Using GPAW 26.7.0, the elastic constant C13 and Young's modulus of 6 crystals of space group P3m1 were calculated with r2SCAN. The results are set out in the table below.

```
crystal	C13 (GPa)	Young's modulus (GPa)
SiC	39	425.87
Ga3SbP2	35	114.47
Al3SbP2	38	109.05
In3SbP2	33	73.82
ZnCd2Se3	38	49.37
ZnCd2Te3	28	44.52
```

The highest Young's modulus in the table belongs to SiC, at 425.87 GPa, and the lowest to ZnCd2Te3, at 44.52 GPa. By and large, Young's modulus and elastic constant C13 rise together in this table, with a higher Young's modulus usually meaning a higher elastic constant C13.

Not every pair fits, however. For Ga3SbP2 and ZnCd2Se3 the Young's modulus is 114.47 GPa and 49.37 GPa, and the elastic constant C13 is 35 GPa and 38 GPa, so the higher Young's modulus here goes with the lower elastic constant C13. The series Al3SbP2 109.05 GPa, Ga3SbP2 114.47 GPa, In3SbP2 73.82 GPa differs in a single element, taken from further down the same group each time, yet the Young's modulus does not follow a steady trend along it.